# Electron affinity, mean nearest-neighbour distance and minimum direct gap of films that contain aluminium

The table lists the electron affinity, mean nearest-neighbour distance and minimum direct gap of 11 films that contain aluminium, calculated with PBE in GPAW 26.7.0.

| crystal | crystal structure | film | electron affinity (eV) | mean nearest-neighbour distance (Å) | minimum direct gap (eV) |
|---|---|---|---|---|---|
| RbAlF4(100) | P4/mbm | 7.8 Å | 1.548 | 1.9751 | 5.858 |
| AlN(10-10) | wurtzite | 5.4 Å | 3.118 | 1.8068 | 2.640 |
| Al2O3(10-11) | R-3c | 7.9 Å | 3.685 | 1.7906 | 3.686 |
| AlGa2Sb2As(11-20) | P3m1 | 4.3 Å | 3.750 | 2.5440 | 1.492 |
| AlAgO2(11-20) | R-3m | 7.3 Å | 3.818 | 1.9123 | 1.390 |
| AlGa4Sb5(100) | Imm2 | 4.4 Å | 3.867 | 2.6389 | 1.322 |
| AlAs(11-20) | wurtzite | 10.1 Å | 3.882 | 2.4558 | 1.802 |
| AlP(10-10) | wurtzite | 13.4 Å | 3.926 | 2.3484 | 1.939 |
| AlGa3SbAs3(11-20) | P3m1 | 10.3 Å | 3.951 | 2.4961 | 1.035 |
| AlInSbP(11-20) | R3m | 8.6 Å | 3.962 | 2.4883 | 1.105 |
| AlGa2As3(100) | Imm2 | 8.1 Å | 3.989 | 2.4714 | 1.333 |

The mean nearest-neighbour distance ranges from 1.7906 Å for Al2O3(10-11) to 2.6389 Å for AlGa4Sb5(100). On the whole, the mean nearest-neighbour distance is smaller where the minimum direct gap is larger. RbAlF4(100) goes against this: its minimum direct gap is larger than that of AlN(10-10) (5.858 eV against 2.640 eV), yet its mean nearest-neighbour distance is larger (1.9751 Å against 1.8068 Å). Likewise, AlGa2Sb2As(11-20) has a larger minimum direct gap than AlInSbP(11-20) (1.492 eV against 1.105 eV), yet its mean nearest-neighbour distance is larger, at 2.5440 Å against 2.4883 Å.